Comparison of band gaps across crystals of four elements

The values of band gaps shown here for 15 crystals of four elements come from GLLB-SC calculations carried out in GPAW 26.7.0. Before these calculations, all structures had been relaxed using PBE. The mean atomic mass is not a calculated result. It follows directly from the chemical formula.

| crystal | mean atomic mass (u) | band gap (eV) |
|---|---|---|
| TiTl2CdTe4 (I-42m) | 134.9 | 1.89 |
| BaCdBiF (P4/nmm) | 119.4 | 0.32 |
| TiCdCu2Te4 (I-42m) | 99.7 | 0.90 |
| InAgSeS (I2_12_12_1) | 83.4 | 0.93 |
| Ge3TeSeS (P3m1) | 76.1 | 0.81 |
| Y3ZnTlP4 (P-43m) | 73.4 | 1.93 |
| Zn4TeSe2S (I-42m) | 72.4 | 2.12 |
| Ba2ZrPbO6 (Fm-3m) | 66.9 | 3.85 |
| Ba2ZrSnO6 (P4/mmm) | 58.1 | 5.39 |
| Mg4Te2SeS (Pm) | 57.9 | 3.43 |
| SrAgOF (P4/nmm) | 57.6 | 1.55 |
| SrTi2PbO6 (P4mm) | 48.7 | 3.69 |
| ScAl2BiO6 (R3) | 40.4 | 5.17 |
| SrLi2Nb2O7 (Cmcm) | 33.3 | 3.98 |
| Li2NbSbO6 (R-3) | 32.5 | 4.94 |

Crystals with a larger band gap mostly show a lower mean atomic mass, with some exceptions. This does not hold for TiTl2CdTe4 and Ge3TeSeS. The band gap of TiTl2CdTe4 is larger (1.89 eV against 0.81 eV), but its mean atomic mass of 134.9 u is higher than the 76.1 u of Ge3TeSeS. Another counter-example: although Zn4TeSe2S has a larger band gap than SrAgOF (2.12 eV and 1.55 eV respectively), its mean atomic mass is higher, at 72.4 u compared with 57.6 u. Ba2ZrSnO6 has the largest band gap in the table, at 5.39 eV, while BaCdBiF has the smallest band gap, at 0.32 eV.